## Calculated transverse speed of sound, shear modulus, longitudinal speed of sound and Poisson's ratio of crystals of space group Cmmm

For 13 crystals of space group Cmmm, the transverse speed of sound, shear modulus, longitudinal speed of sound and Poisson's ratio come from calculations with SevenNet-l3i5 in SevenNet. The table collects them.

```
crystal    transverse speed of sound (km/s)  shear modulus (GPa)  longitudinal speed of sound (km/s)  Poisson's ratio
Hf2Ag                                 1.338                   23                               3.256             0.40
YSc2In2N5                             3.906                   94                               6.875             0.26
YTaO4                                 3.269                   72                               6.296             0.32
MgZnSe2                               1.748                   12                               3.967             0.38
MgMn2B2                               4.013                   83                               6.752             0.23
Sr4MgZnN4                             2.680                   30                               4.861             0.28
Na7InO4                               2.120                   12                               4.017             0.31
TaNb                                  1.061                   14                               4.046             0.46
Hf2SiGeO8                             3.964                  118                               7.114             0.28
ScNbO4                                4.229                   81                               8.047             0.31
Al2CuIr                               2.601                   53                               5.141             0.33
LuGaB4                                3.263                   84                               6.103             0.30
WMoSi4                                3.530                   99                               6.594             0.30
```

The longitudinal speed of sound and the transverse speed of sound tend to rise together. A higher longitudinal speed of sound usually comes with a higher transverse speed of sound. TaNb and MgZnSe2 go against this. TaNb has a higher longitudinal speed of sound (4.046 km/s against 3.967 km/s), yet its transverse speed of sound is lower (1.061 km/s against 1.748 km/s). At the top of the range in longitudinal speed of sound is ScNbO4, with 8.047 km/s. At the bottom is Hf2Ag, with 3.256 km/s.